Results for films that contain bromine: minimum direct gap, electron affinity and ionisation energy

Here you find 13 films that contain bromine. For each of them, the minimum direct gap, electron affinity and ionisation energy were calculated with PBEsol in VASP, and the table shows the results.

| crystal | crystal structure | film | minimum direct gap (eV) | electron affinity (eV) | ionisation energy (eV) |
|---|---|---|---|---|---|
| Cs3I2Br(110) | P4/mmm | 12.5 Å | 3.63 | 1.4 | 5.1 |
| CsKBr2(11-20) | P-3m1 | 9.4 Å | 4.06 | 1.7 | 5.8 |
| Na5Br2Cl3(100) | C2/m | 9.1 Å | 4.39 | 2.0 | 6.4 |
| CsK3Na2Br6(11-20) | – | 7 Å, Na at the surface | 3.84 | 2.2 | 6.0 |
| LiBr(11-20) | – | 8 Å, Br at the surface | 5.04 | 2.2 | 7.2 |
| NaBr(001) | rock salt | 11.9 Å | 4.22 | 2.2 | 6.4 |
| CaBrCl(110) | P2/m | 7.1 Å | 4.58 | 2.5 | 7.0 |
| KBrO3(11-20) | R3m | 11.9 Å | 3.90 | 2.7 | 6.6 |
| Sr4H7Br(001) | – | 14 Å, Br at the surface | 3.36 | 2.8 | 5.9 |
| In2IBr(010) | Amm2 | 11.6 Å | 1.53 | 3.7 | 4.9 |
| Cd2AsBr(11-20) | P3m1 | 8.3 Å | 0.50 | 4.5 | 4.9 |
| KBrF6(11-20) | R-3 | 3.8 Å | 3.85 | 4.6 | 8.4 |
| Cs2PtI2Br4(110) | – | 8 Å, I at the surface | 0.90 | 4.8 | 5.6 |

In most cases, the crystals whose minimum direct gap is larger are also those whose ionisation energy is higher. One exception is Na5Br2Cl3(100), whose minimum direct gap of 4.39 eV is larger than the 3.85 eV of KBrF6(11-20), whilst its ionisation energy, 6.4 eV, is lower than 8.4 eV. CsKBr2(11-20) is another exception. Its minimum direct gap of 4.06 eV is larger than the value of 3.84 eV for CsK3Na2Br6(11-20), yet its ionisation energy, 5.8 eV, is lower than that of CsK3Na2Br6(11-20) (6.0 eV). A close minimum direct gap does not mean a close ionisation energy. For CsK3Na2Br6(11-20), the minimum direct gap is 3.84 eV and the ionisation energy 6.0 eV, for KBrF6(11-20) the minimum direct gap is 3.85 eV and the ionisation energy 8.4 eV.